**Calculated band gap, density, lattice parameter a and formation energy for crystals of space group Fm-3m that contain oxygen**

Each row is one of 16 crystals of space group Fm-3m that contain oxygen, with its calculated band gap, density, lattice parameter a and formation energy. The method was WC, and the program was SIESTA.

| crystal | band gap (eV) | density (g/cm³) | a (Å) | formation energy (eV/atom) |
|---|---|---|---|---|
| Ba2SnPbO6 | 0.0 | 7.580 | 8.4827 | -2.02 |
| Ca2AgOsO6 | 0.0 | 5.870 | 8.1265 | -1.58 |
| Ba2LiRuO6 | 0.0 | 6.165 | 8.0190 | -2.10 |
| Ca2LiOsO6 | 0.0 | 5.590 | 7.6267 | -2.17 |
| BaSrPb2O6 | 0.0 | 7.656 | 8.6085 | -1.72 |
| Ba2TiPbO6 | 1.2 | 7.343 | 8.2719 | -2.67 |
| K2TaNbO6 | 1.7 | 5.860 | 7.9784 | -2.79 |
| Ba2NaReO6 | 1.9 | 6.783 | 8.2806 | -2.49 |
| Sr2ZrTiO6 | 2.4 | 5.267 | 8.0282 | -3.45 |
| ScTaPb2O6 | 2.5 | 9.211 | 8.0976 | -2.60 |
| Ba2ScTaO6 | 3.0 | 7.168 | 5.8032 | -3.43 |
| BaSrZr2O6 | 3.1 | 5.792 | 8.3265 | -3.49 |
| Ba2LaAsO6 | 3.3 | 6.515 | 8.4148 | -2.65 |
| BaSrHf2O6 | 3.6 | 7.997 | 8.2576 | -3.58 |
| Ba2ZrSnO6 | 3.7 | 6.650 | 8.3392 | -2.94 |
| Ba2LaPO6 | 4.3 | 6.527 | 8.1936 | -2.93 |

Where the formation energy is higher, the band gap is mostly smaller. Ba2LaAsO6 and Sr2ZrTiO6 go against this. Ba2LaAsO6 has the higher formation energy (-2.65 eV/atom against -3.45 eV/atom) but the larger band gap (3.3 eV against 2.4 eV).

Band gaps from WC are usually smaller than measured ones.